### Crystals that contain indium compared by band gaps

The 19 crystals that contain indium in this table are compared by band gaps. The calculations used G0W0@r2SCAN and were run in VASP. The structures used here come from an earlier relaxation with r2SCAN. Unlike the calculated properties, the mean atomic mass requires nothing beyond the formula.

```
crystal         structure  band gap (eV)  mean atomic mass (u)
MgGaInO4              R3m            3.9                 38.98
LiInS2              I-42d            3.8                 46.47
Sc2In2N3F3             C2            3.0                 41.86
Sc2AlInN4            C2/m            2.8                 35.97
Sc2AlIn2N5           R-3m            2.5                 41.66
Sc2AlIn2N5            R3m            2.0                 41.66
GaInCdO4              R3m            2.0                 51.56
InSe                 Pnnm            1.7                 96.90
AlInAs2              P3m1            1.5                 72.91
InP              P4_2/mnm            1.5                 72.90
Sc2In2P3F3             C2            1.4                 46.95
InP           zinc blende            1.3                 72.90
GaIn2AsP2              Cm            1.2                 72.71
In4AsP3               R3m            1.0                 78.39
AlGaIn2As4            R3m            1.0                 78.25
AlGa4In3As8            Pm            0.8                 78.11
ZrInAu       half-Heusler            0.7                134.34
AlIn6Sb7               R3            0.5                112.02
GaIn6As7               R3            0.4                 91.65
```

The band gap is largest for MgGaInO4 (3.9 eV) and smallest for GaIn6As7 (0.4 eV). With some exceptions, the crystals with higher mean atomic masses are those with smaller band gaps. Compare InSe (mean atomic mass 96.90 u, band gap 1.7 eV) with GaIn2AsP2 (mean atomic mass 72.71 u, band gap 1.2 eV). The mean atomic mass is higher for InSe, but the band gap is larger, contrary to the tendency. Among the 6 crystals that contain arsenic, the band gap averages 1.0 eV, and among the others it averages 2.1 eV. Compare LiInS2 and Sc2In2P3F3. Their mean atomic masses, 46.47 u and 46.95 u, are close, while their band gaps, 3.8 eV and 1.4 eV, differ markedly.